## Density, mean nearest-neighbour distance and formation energy for a set of crystals that contain germanium

Listed: density, mean nearest-neighbour distance and formation energy of 12 crystals that contain germanium, computed with rVV10 in the unnamed plane-wave code.

| crystal | density (g/cm³) | mean nearest-neighbour distance (Å) | formation energy (eV/atom) |
|---|---|---|---|
| Ge2SnPbF8 (P1) | 5.37 | 2.0529 | -2.3474 |
| ZnGe2SnO5 (P3m1) | 5.01 | 2.0532 | -1.2628 |
| GeSnO2 (P4/nmm) | 5.51 | 2.1876 | -1.3109 |
| Ge3Sn5O8 (P4mm) | 5.63 | 2.1885 | -1.3462 |
| GePbO2 (P4/nmm) | 7.15 | 2.2018 | -1.1776 |
| Ge2Sb2O5 (P-3m1) | 5.68 | 2.3242 | -0.9333 |
| GeSnS4 (P-3m1) | 4.02 | 2.5468 | -0.3705 |
| Ge4TeSe3 (R-3m) | 5.11 | 2.6356 | -0.2083 |
| GeSb2Se4 (R-3m) | 5.76 | 2.8353 | -0.0444 |
| HgGe2Br6 (P-3m1) | 5.06 | 2.8687 | -0.8098 |
| YGa3GeTe7 (P3m1) | 5.84 | 2.8987 | -0.3735 |
| GaGeSbTe4 (R3m) | 6.10 | 2.9239 | -0.0322 |

A tendency is seen: as the formation energy rises, the mean nearest-neighbour distance mostly rises with it. Compare ZnGe2SnO5 (formation energy -1.2628 eV/atom, mean nearest-neighbour distance 2.0532 Å) with Ge3Sn5O8 (formation energy -1.3462 eV/atom, mean nearest-neighbour distance 2.1885 Å). ZnGe2SnO5 has the higher formation energy, yet the smaller mean nearest-neighbour distance. A further exception is found for GeSnS4 and HgGe2Br6: GeSnS4 has the higher formation energy (-0.3705 eV/atom against -0.8098 eV/atom), yet its mean nearest-neighbour distance is smaller than that of HgGe2Br6 (2.5468 Å against 2.8687 Å). Averaged over the 3 crystals that contain tellurium, the formation energy is -0.2047 eV/atom. Over the remaining crystals it is -1.0670 eV/atom.